# Computed distance to the site's neighbours and change in volume per atom for point defects in crystals that contain niobium

The distance to the site's neighbours and change in volume per atom given here for 16 point defects in crystals that contain niobium are results of PBEsol calculations run in VASP.

```
crystal,crystal structure,defect,mean distance to neighbours (Å),change in volume (%)
ScNbSi2O8,I-4m2,"Ge-doped, cell of 36 atoms",1.73,1.346
NbSi2BiO8,I-4m2,"N-doped, cell of 36 atoms",1.73,-0.618
Ba2NbFeO6,P4/mmm,16.7% N,2.02,-2.294
Ti3NbN4,Cmmm,25% C,2.12,1.510
Ti2NbWO8,Pm,6.25% F,2.13,0.828
ZrNbO4,P-4m2,"Si-doped, −2.4% biaxial strain in the (001) plane, cell of 24 atoms",2.14,-0.755
Nb4Al2CN,P-3m1,"Ta-doped, cell of 32 atoms",2.15,-0.069
NbMoN2,Pmm2,25% C,2.19,0.917
TiNb2CN2,Imm2,25% Hf,2.20,1.600
TaNb3As2P2,Cm,25% S,2.52,-0.328
NbP,Fdd2,"25% S, +0.75% biaxial strain in the (110) plane",2.53,-0.429
TaNbSb2,Imm2,10% Se,2.65,-1.651
TaNbSi4,P2,"W-doped, cell of 36 atoms",2.67,-0.632
NbAl12,Im-3,"Zn-doped, cell of 26 atoms",2.84,-0.380
NbCr2,cubic Laves,12.5% Ta,2.87,-0.067
TiNbAlC,P-6m2,"Ge-doped, +0.5% biaxial strain in the (0001) plane, cell of 32 atoms",2.94,-0.640
```

The values of change in volume per atom span from 1.600 % for TiNb2CN2 with 25% Hf down to -2.294 % for Ba2NbFeO6 with 16.7% N. Within this table, the change in volume per atom cannot be read from the distance to the site's neighbours. For the 4 crystals that contain nitrogen, the mean change in volume per atom is 0.990 %, against -0.468 % for the rest.